# Calculated work function and density of states near the Fermi level for films that contain tellurium

The table lists work function and density of states near the Fermi level for 19 films that contain tellurium. All values were calculated with r2SCAN in VASP. The structures used here come from a prior relaxation with PBEsol.

```
crystal          crystal structure                     film  work function (eV)  DOS within 0.2 eV of the Fermi level (states/eV per atom)
CrTe(10-10)              NiAs type                   14.0 Å               4.629                                                      0.332
TaReTe2S2(110)                Imm2                   15.3 Å               4.745                                                      0.394
SbTe2I(001)                   Pmma                   11.3 Å               5.065                                                      0.174
ZnNiAs2Te2(100)             Pmn2_1                    6.5 Å               4.575                                                      0.735
Pt2Te3Se(010)                   Cm                    6.0 Å               5.079                                                      0.425
Cu2GeTe3(100)                 Imm2                    6.4 Å               5.211                                                      0.740
ScInTe2(10-10)                   –  11 Å, In at the surface               3.752                                                      0.296
BiSbTe4(010)                  C2/m                    6.9 Å               4.744                                                      0.517
TlNi2TeS(101)                    –   7 Å, Te at the surface               4.411                                                      0.971
Pd2TeSe3(100)                 P2_1                   19.0 Å               4.757                                                      0.476
CoTe2(010)                       –   9 Å, Te at the surface               4.891                                                      0.557
AgInTe2(11-20)                R-3m                    8.4 Å               4.799                                                      0.243
NiTeSe(11-20)                 P3m1                    9.3 Å               4.871                                                      0.440
Nb2Te3(010)                   C2/m                    7.3 Å               4.636                                                      0.409
In2Te(110)                       –  12 Å, In at the surface               4.238                                                      0.312
Ni3Te2(010)                 P2_1/m                    7.5 Å               4.740                                                      0.922
LaTe(001)                rock salt                   16.0 Å               2.701                                                      0.554
Pt3TeSe4S(010)                  Cm                    7.6 Å               5.061                                                      0.476
Nb5Te4(001)                   I4/m                    5.4 Å               4.083                                                      0.705
```

Knowing the density of states near the Fermi level of a crystal in this table says little about its work function. The work function ranges from 2.701 eV for LaTe(001) to 5.211 eV for Cu2GeTe3(100).